### Calculated net spin moment per atom and degree of spin polarisation near the Fermi level of crystals that contain barium

Listed are 6 crystals that contain barium and their net spin moment per atom and degree of spin polarisation near the Fermi level. The calculations used revTPSS and were carried out in VASP. Relaxation of the structures was done earlier, using PBE. The mean atomic mass is not a calculated result. It follows from the chemical formula.

```
crystal	structure	net moment per atom (μB)	mean atomic mass (u)	degree of spin polarisation (%)
Ba2TaMnO6	P4/mmm	0.400	60.7	99
Ba2RuSnO6	P4/mmm	0.207	59.0	75
Ba2TiRuO6	C2/m	0.204	52.0	63
Ba2TaFeO6	P4/mmm	0.434	60.7	62
Ba2TaRuO6	P4/mmm	0.113	65.3	57
Ba2RuPbO6	C2/m	0.194	67.9	14
```

As a rule here, the mean atomic mass is lower in crystals whose degree of spin polarisation near the Fermi level is higher. Compare Ba2TaMnO6 with Ba2TiRuO6. With 99 % against 63 %, Ba2TaMnO6 has the higher degree of spin polarisation near the Fermi level. Its mean atomic mass, however, is higher, at 60.7 u against 52.0 u. The degree of spin polarisation near the Fermi level ranges from 14 % for Ba2RuPbO6 to 99 % for Ba2TaMnO6.